Listed below are 8 crystals of space group P-31m together with their mean nearest-neighbour distance, lattice parameter c and formation energy, as calculated in VASP 6.6.1 at the r2SCAN+D3(BJ) level.

\begin{tabular}{lrrr}
\hline
crystal & mean nearest-neighbour distance (Å) & c (Å) & formation energy (eV/atom) \\
\hline
InGeTe3 & 2.63 & 7.220 & -0.2666 \\
HfNb2Te6 & 2.81 & 6.799 & -0.6355 \\
AlPbTe3 & 2.83 & 6.627 & -0.1850 \\
SrBi2S6 & 2.66 & 6.478 & -0.4566 \\
GeSn2Se6 & 2.61 & 6.217 & -0.3392 \\
Zr2PtS6 & 2.46 & 5.962 & -1.3174 \\
Ti2SnS6 & 2.45 & 5.782 & -1.1759 \\
CaSb2O6 & 2.03 & 4.986 & -2.1819 \\
\hline
\end{tabular}

Of the crystals listed, AlPbTe3 has the highest formation energy (−0.1850 eV/atom) and CaSb2O6 the lowest (−2.1819 eV/atom). As a general trend, a crystal with a larger lattice parameter c tends to have a higher formation energy too. One case running against this is HfNb2Te6, whose lattice parameter c (6.799 Å) exceeds that of GeSn2Se6 (6.217 Å) while its formation energy (−0.6355 eV/atom) is lower than that of GeSn2Se6 (−0.3392 eV/atom). The mean formation energy is −0.3624 eV/atom among the 3 crystals that contain tellurium and −1.0942 eV/atom among those that do not.